Density and mean nearest-neighbour distance of crystals that contain rhenium

The table lists density and mean nearest-neighbour distance for 9 crystals that contain rhenium. All values were calculated with SCAN in VASP 6.6.1.

| crystal | structure | density (g/cm³) | mean nearest-neighbour distance (Å) |
|---|---|---|---|
| TiRe2Mo | Heusler | 14.438 | 2.68 |
| Re2B | I4/mcm | 18.768 | 2.31 |
| TlReS4 | I4_1/amd | 4.822 | 2.32 |
| AgReS4 | I4_1/amd | 4.578 | 2.19 |
| ReW | CsCl type | 20.410 | 2.69 |
| ReW4 | R-3m | 20.063 | 2.70 |
| Ba2HfReO6 | P4/mmm | 8.896 | 2.21 |
| NaReS4 | I4_1/amd | 3.378 | 2.25 |
| ReW2O9 | P-3m1 | 7.132 | 1.88 |

The mean nearest-neighbour distance is largest for ReW4 (2.70 Å) and smallest for ReW2O9 (1.88 Å). Sorted by mean nearest-neighbour distance, the crystals show a mostly rising density. A crystal with a larger mean nearest-neighbour distance usually has a higher density.

NaReS4 and ReW2O9 break the trend. The mean nearest-neighbour distance is larger for NaReS4 (2.25 Å) than for ReW2O9 (1.88 Å). The density is lower for NaReS4 (3.378 g/cm³) than for ReW2O9 (7.132 g/cm³). The mean nearest-neighbour distance is almost equal for Re2B (2.31 Å) and TlReS4 (2.32 Å). The density is not: 18.768 g/cm³ for Re2B, 4.822 g/cm³ for TlReS4.